Below are 8 films that contain oxygen. Their ionisation energy, minimum direct gap and electron affinity come from PBE0@PBE calculations carried out in GPAW 26.7.0. A relaxation with r2SCAN preceded these calculations and fixed the structures.

| crystal | crystal structure | film | ionisation energy (eV) | minimum direct gap (eV) | electron affinity (eV) |
|---|---|---|---|---|---|
| CaSO4(100) | Cmcm | 7.0 Å | 9.17 | 8.3 | 0.94 |
| LaSO(110) | Cmce | 5.4 Å | 5.09 | 4.1 | 1.02 |
| BaMgC2O6(11-20) | R-3m | 10.1 Å | 8.33 | 6.8 | 1.61 |
| NaNbO3(11-20) | R3c | 11.0 Å | 8.05 | 5.2 | 2.85 |
| Al2SiGeO7(010) | Cm | 7.8 Å | 9.10 | 5.6 | 3.54 |
| TaNO(001) | P2_1/c | 7.7 Å | 7.95 | 4.0 | 4.05 |
| ZnO(110) | zinc blende | 11.3 Å | 7.82 | 3.4 | 4.38 |
| SiGeO4(001) | P-42_1m | 11.2 Å | 8.13 | 3.7 | 4.42 |

- The electron affinity and the minimum direct gap tend to move in opposite directions: a larger electron affinity usually means a smaller minimum direct gap.
- The tendency does not hold for Al2SiGeO7(010) and LaSO(110). Although Al2SiGeO7(010) has the larger electron affinity, 3.54 eV compared with 1.02 eV, its minimum direct gap of 5.6 eV is larger than the 4.1 eV of LaSO(110).
- The minimum direct gap ranges from 3.4 eV for ZnO(110) to 8.3 eV for CaSO4(100).